## Crystals of space group P4/mmm that contain silicon: c-axis product of resistivity and mean free path, longitudinal speed of sound and transverse speed of sound

This table lists 6 crystals of space group P4/mmm that contain silicon. For each one it gives the c-axis product of resistivity and mean free path, longitudinal speed of sound and transverse speed of sound. All values were calculated with r2SCAN in the unnamed plane-wave code.

```
crystal	c-axis product of resistivity and mean free path (×10⁻¹⁶ Ω m²)	longitudinal speed of sound (km/s)	transverse speed of sound (km/s)
NiRuSi4	18.3	6.65	3.1
Ru2SiGe	19.4	6.34	3.2
WMoSi2Ge2	47.3	6.85	4.3
AlRu2Si	10.3	7.18	4.0
NbWSi4	57.3	7.55	4.8
VWSi4	30.6	7.83	5.0
```

Which crystal has the largest c-axis product of resistivity and mean free path? That's NbWSi4, at 57.3 ×10⁻¹⁶ Ω m². The smallest belongs to AlRu2Si, at 10.3 ×10⁻¹⁶ Ω m². Put the c-axis product of resistivity and mean free path next to the transverse speed of sound. Mostly, when one goes up, so does the other. But look at NiRuSi4 and AlRu2Si. NiRuSi4 has the larger c-axis product of resistivity and mean free path, 18.3 ×10⁻¹⁶ Ω m² against 10.3 ×10⁻¹⁶ Ω m². Yet its transverse speed of sound is lower: 3.1 km/s against 4.0 km/s.